Using VASP with r2SCAN, we obtained the maximum atomic spin moment, formation energy, density and mean nearest-neighbour distance of 8 crystals that contain iron, listed below.

| crystal | structure | max. spin moment of an atom (μB) | formation energy (eV/atom) | density (g/cm³) | mean nearest-neighbour distance (Å) |
|---|---|---|---|---|---|
| AlGaFe2Co4 | P4/mmm | 2.92 | -0.350 | 8.127 | 2.45 |
| FeGePb | Pbcm | 2.70 | 0.258 | 9.803 | 2.70 |
| Mg2FeF6 | Fm-3m | 3.88 | -2.472 | 3.525 | 2.08 |
| Sc2FeRuO6 | R3 | 3.95 | -2.548 | 5.164 | 2.01 |
| NaFeSb2O6 | R3 | 4.08 | -1.604 | 5.051 | 2.00 |
| Ba2FeF6 | I4/mmm | 3.69 | -3.602 | 5.386 | 2.27 |
| TaVFe2O8 | Amm2 | 4.14 | -2.238 | 5.258 | 1.80 |
| FeRu7 | Fm-3m | 2.75 | 0.154 | 11.782 | 2.67 |

At the two ends of the maximum atomic spin moment range sit TaVFe2O8, with 4.14 μB, and FeGePb, with 2.70 μB. Sorting the crystals by the mean nearest-neighbour distance gives exactly the reverse of their order by the maximum atomic spin moment. On average, the maximum atomic spin moment is 4.06 μB for the 3 crystals that contain oxygen and 3.19 μB for the others.